For 10 germanium-doped crystals that contain sulfur, the table gives the change in volume per atom and gap between filled and empty levels. These are calculated values, obtained with PBEsol in the unnamed code.

<table>
<tr><th>crystal</th><th>crystal structure</th><th>defect</th><th>change in volume (%)</th><th>gap between filled and empty levels (eV)</th></tr>
<tr><td>Cu2ZnSnS4</td><td>I-42m</td><td>Ge-doped, cell of 32 atoms</td><td>2.2</td><td>0.000</td></tr>
<tr><td>CuCSN</td><td>R3m</td><td>Ge-doped, cell of 52 atoms</td><td>1.1</td><td>0.392</td></tr>
<tr><td>CdCu2SiS4</td><td>Pmn2_1</td><td>Ge-doped, cell of 32 atoms</td><td>0.9</td><td>0.881</td></tr>
<tr><td>BeS</td><td>zinc blende</td><td>Ge-doped, cell of 54 atoms</td><td>0.9</td><td>0.000</td></tr>
<tr><td>ZnCu2SiS4</td><td>Pmn2_1</td><td>Ge-doped, cell of 32 atoms</td><td>0.9</td><td>1.046</td></tr>
<tr><td>ZnAg2SiS4</td><td>Pc</td><td>Ge-doped, cell of 32 atoms</td><td>0.9</td><td>1.466</td></tr>
<tr><td>GaCdSbS</td><td>R3m</td><td>Ge-doped, cell of 28 atoms</td><td>0.8</td><td>0.000</td></tr>
<tr><td>SiS2</td><td>I-42d</td><td>Ge-doped, cell of 48 atoms</td><td>0.5</td><td>2.782</td></tr>
<tr><td>CuSbS2</td><td>Pnma</td><td>Ge-doped, cell of 32 atoms</td><td>0.3</td><td>0.000</td></tr>
<tr><td>Bi2S3O12</td><td>C2/c</td><td>Ge-doped, cell of 34 atoms</td><td>−0.3</td><td>0.528</td></tr>
</table>

The change in volume per atom ranges from −0.3 % for Ge-doped Bi2S3O12 up to 2.2 % for Ge-doped Cu2ZnSnS4. If we sort the crystals by gap between filled and empty levels, their change in volume per atom follows no clear pattern.